The table lists density of states near the Fermi level and formation energy for 15 crystals of four elements, calculated with PBEsol in VASP 6.6.1. The mean atomic mass is given by the formula rather than calculated.

| crystal | mean atomic mass (u) | DOS within 0.2 eV of the Fermi level (states/eV per atom) | formation energy (eV/atom) |
|---|---|---|---|
| CoNiBi2O6 (P4mm) | 63.2 | 0.5 | −1.0674 |
| Ti2CoWSi4 (Pm) | 56.4 | 0.5 | −0.4700 |
| Al4NiCu2Ru (Pmmm) | 49.3 | 0.3 | −0.4798 |
| ZnGa2GeO6 (P4/mmm) | 37.3 | 0.4 | −0.7862 |
| Ti2Ta2NbNi5 (P4/mmm) | 84.4 | 1.0 | −0.2428 |
| RuGePb2O6 (I4/m) | 68.4 | 0.5 | −1.2087 |
| ZnHg2TeSe2 (Immm) | 125.4 | 0.5 | −0.1374 |
| ScGaGeTe4 (I-4m2) | 99.7 | 0.5 | −0.3937 |
| ScTaIn2As2 (F222) | 100.9 | 0.5 | −0.2412 |
| MgGaB2C2 (Pmm2) | 23.3 | 0.2 | 0.2196 |
| InBAsP (P3m1) | 57.9 | 0.1 | 0.1510 |
| Sr2Cu2SiGe (Pmm2) | 67.2 | 0.6 | −0.3792 |
| MnFe3NiPd (Pm) | 64.6 | 1.3 | 0.1074 |
| Zr3Ta2CN4 (Amm2) | 70.4 | 0.5 | −1.2024 |
| In2Sb2As3P (Pmm2) | 91.1 | 0.3 | −0.0152 |

No crystal in the table exceeds MgGaB2C2 in formation energy (0.2196 eV/atom), and none falls below RuGePb2O6 (−1.2087 eV/atom). The table shows no clear relation between formation energy and density of states near the Fermi level. Averaged over the 3 crystals that contain oxygen, the formation energy is −1.0208 eV/atom, against −0.2570 eV/atom for the rest. With almost equal formation energies, −0.2428 eV/atom for Ti2Ta2NbNi5 and −0.2412 eV/atom for ScTaIn2As2, the two crystals still differ clearly in density of states near the Fermi level: 1.0 states/eV per atom against 0.5 states/eV per atom.